The volume per atom and density of 7 crystals that contain tellurium were calculated with RPBE in Quantum ESPRESSO, and the results are collected in the following table.

```
crystal     structure  volume per atom (Å³)  density (g/cm³)
P2Te         P6_3/mmc                27.194             3.86
ZnTe      zinc blende                30.749             5.21
Zr2TeN           Pmm2                18.880             7.13
SnPbTeSe       P4/mmm                33.002             6.70
CdPbTeSe          R3m                30.360             7.19
La2TeO2        I4/mmm                23.228             6.25
Y2TeO2         I4/mmm                19.946             5.62
```

No clear relation between density and volume per atom is apparent in this table. Density follows directly from two quantities: the mean atomic mass and the volume per atom. Their ratio, in u/Å³, is converted to g/cm³ by the factor 1.6605. With 7.19 g/cm³, CdPbTeSe has the highest density of all entries, whereas the density of P2Te, 3.86 g/cm³, is the lowest. Compared with measurement, RPBE usually yields slightly larger volumes and hence slightly lower densities.